Computed volume per atom, formation energy and density across crystals of three elements

Using PBEsol in the unnamed code, the volume per atom, formation energy and density were calculated for 9 crystals of three elements, and the results are tabulated below. The mean atomic mass is fixed by the formula and does not depend on the calculations.

```
crystal   structure  mean atomic mass (u)  volume per atom (Å³)  formation energy (eV/atom)  density (g/cm³)
TaVO5            Pm                  44.6                 12.32                     -2.5242              6.0
NbNF           Cmmm                  42.0                 12.55                     -1.5079              5.6
Sc3InN4        C2/c                  38.2                 11.50                     -1.4772              5.5
ZnSn3O4         P-1                  60.7                 17.18                     -1.2623              5.9
CoIr3Si4         Pm                  93.5                 13.31                     -0.6920             11.7
TiPt2Mo5      P-4m2                 114.7                 15.25                     -0.2518             12.5
In3SbAs2       P3m1                 102.7                 30.29                     -0.1322              5.6
MnCoSb4        P2/m                 100.2                 20.20                     -0.1078              8.2
Ga2HgSn          Cm                 114.7                 21.86                      0.0303              8.7
```

- Values of volume per atom range from 11.50 Å³ for Sc3InN4 to 30.29 Å³ for In3SbAs2.
- As a tendency, a larger volume per atom goes with a higher formation energy.
- Compare TaVO5 with Sc3InN4: the volume per atom is 12.32 Å³ against 11.50 Å³, so larger for TaVO5, while the formation energy of TaVO5 is lower, -2.5242 eV/atom against -1.4772 eV/atom.